Calculated values of mean nearest-neighbour distance, electron affinity, band gap and surface energy are reported here for 9 films with (11-20) faces. All calculations used r2SCAN as implemented in VASP 6.6.1.

| crystal | crystal structure | film | mean nearest-neighbour distance (Å) | electron affinity (eV) | band gap (eV) | surface energy (J/m²) |
|---|---|---|---|---|---|---|
| Al3BiSbAs(11-20) | P3m1 | 4.3 Å | 2.53 | 3.56 | 1.789 | 0.470 |
| La2ZnNiO6(11-20) | R-3 | 11.0 Å | 1.98 | 5.53 | 0.850 | 1.279 |
| SrZn2P2(11-20) | P-3m1 | 6.1 Å | 2.51 | 2.89 | 1.117 | 0.776 |
| Zn3Te2Se(11-20) | P3m1 | 4.3 Å | 2.48 | 2.87 | 2.885 | 0.255 |
| Hg2TeS(11-20) | R3m | 4.4 Å | 2.56 | 3.94 | 1.534 | 0.098 |
| MgGeN2(11-20) | R3m | 8.0 Å | 1.85 | 4.10 | 1.015 | 1.340 |
| GaAlAs2(11-20) | R3m | 10.0 Å | 2.44 | 4.29 | 1.090 | 0.794 |
| MgCdS2(11-20) | R3m | 6.1 Å | 2.42 | 3.43 | 2.849 | 0.590 |
| ScInO3(11-20) | R3m | 5.1 Å | 2.00 | 3.78 | 2.387 | 1.359 |

A larger band gap mostly goes with a smaller electron affinity in this table. The tendency does not hold for ScInO3(11-20) compared with SrZn2P2(11-20). With band gap values of 2.387 eV and 1.117 eV, their electron affinities are 3.78 eV and 2.89 eV, so the electron affinity of ScInO3(11-20) is larger. Of all entries, Zn3Te2Se(11-20) shows the largest band gap (2.885 eV) and La2ZnNiO6(11-20) the smallest (0.850 eV).